## A table of ionisation energy, minimum direct gap, surface energy and mean nearest-neighbour distance for films that contain oxygen

Here we have 6 films that contain oxygen, and for each one the table lists the ionisation energy, minimum direct gap, surface energy and mean nearest-neighbour distance, all calculated with vdW-DF-C09 in SIESTA 5.4.2.

```
crystal       crystal structure    film  ionisation energy (eV)  minimum direct gap (eV)  surface energy (J/m²)  mean nearest-neighbour distance (Å)
LaCuSeO(100)             P4/nmm   4.0 Å                     4.3                      1.5                  1.028                               2.3708
Lu2O3(10-11)              P-3m1   8.1 Å                     5.5                      3.5                  1.342                               2.1956
LaYO3(010)               P2_1/m   3.7 Å                     4.5                      3.9                  1.304                               2.1888
MgZnO2(110)              P4/mmm   8.6 Å                     4.6                      2.7                  1.240                               2.1163
LaTaO4(010)                P2/c  11.3 Å                     6.7                      3.9                  0.943                               1.9879
NaClO3(001)              P2_1/m  12.4 Å                     6.6                      4.6                  0.349                               1.7256
```

Of all the crystals here, LaTaO4(010) gives the highest ionisation energy, 6.7 eV, and LaCuSeO(100) the lowest ionisation energy, 4.3 eV. On the whole, mean nearest-neighbour distance and ionisation energy pull in opposite directions, in the sense that crystals whose mean nearest-neighbour distance is larger mostly have a lower ionisation energy. Take Lu2O3(10-11) and LaYO3(010), though. The mean nearest-neighbour distance of Lu2O3(10-11) is larger, 2.1956 Å to 2.1888 Å, but its ionisation energy, at 5.5 eV, is higher than the 4.5 eV of LaYO3(010).